The table below lists the mean nearest-neighbour distance and density of 9 crystals of two elements, calculated with r2SCAN in GPAW 26.7.0. Unlike the other columns, the mean atomic mass is not obtained from the calculations but from the composition.

```
crystal            mean nearest-neighbour distance (Å)  mean atomic mass (u)  density (g/cm³)
CuPt (P3m1)                                     2.5946                129.31             15.6
OsB2 (Pmmn)                                     1.9343                 70.62             12.9
V3Pt (Cu3Au type)                               2.7034                 86.98             10.3
V3Cu (Cu3Au type)                               2.6432                 54.09              6.9
AlAg (Pmma)                                     2.8238                 67.43              6.8
GeO (Cmce)                                      1.9288                 44.31              4.8
InCl (CsCl type)                                3.2866                 75.13              4.6
Si7C (R3)                                       2.0960                 26.08              2.7
LiH (rock salt)                                 2.0105                  3.97              0.8
```

The density ranges from 0.8 g/cm³ for LiH to 15.6 g/cm³ for CuPt. Crystals with a higher mean atomic mass tend to have a higher density as well. The tendency does not hold for InCl and V3Cu. Although the mean atomic mass of InCl is higher (75.13 u, compared with 54.09 u), its density of 4.6 g/cm³ is lower than the 6.9 g/cm³ of V3Cu. The lower density of InCl despite its heavier atoms is explained by its volume per atom, which is 27.328 Å³, compared with 13.058 Å³ for V3Cu.